### Computed Grüneisen parameter, Fermi velocity, density of states near the Fermi level and band gap of selected crystals that contain cadmium

For 12 crystals that contain cadmium, the Grüneisen parameter, Fermi velocity, density of states near the Fermi level and band gap were calculated with Quantum ESPRESSO at the PBEsol level and are given in the table.

```
crystal,structure,Grüneisen parameter at 300 K,mean Fermi velocity (×10⁵ m/s),DOS within 0.2 eV of the Fermi level (states/eV per atom),band gap (eV)
YCd,CsCl type,1.4,3.1,1.1,0.0
ScCd,CsCl type,1.5,3.3,1.1,0.0
BaCd,CsCl type,1.2,6.3,0.7,0.0
SrCd,CsCl type,1.4,5.7,0.7,0.0
CaCd,CsCl type,1.5,7.1,0.6,0.0
CdPt,WC type,2.7,6.8,0.5,0.0
LiMgCdPd,F-43m,1.7,9.6,0.4,0.0
ZnCdTeSe,R3m,0.8,5.4,0.3,0.0
LiCd,Fd-3m,1.5,10.4,0.3,0.0
CdAgSb,half-Heusler,2.1,9.2,0.3,0.0
CdAu3,Cu3Au type,3.3,11.8,0.3,0.0
Na2CdPb,F-43m,1.8,7.4,0.2,0.0
```

With 3.3, CdAu3 has the largest Grüneisen parameter in the table, while ZnCdTeSe has the smallest, 0.8. Crystals with a higher Fermi velocity mostly also have a larger Grüneisen parameter. One exception is LiCd. Its Fermi velocity is higher than that of CdPt (10.4 ×10⁵ m/s against 6.8 ×10⁵ m/s), but its Grüneisen parameter, 1.5, is smaller than that of CdPt, 2.7. In the series CaCd 1.5, SrCd 1.4, BaCd 1.2, one element is replaced by the next one down its group, and the Grüneisen parameter decreases at every step.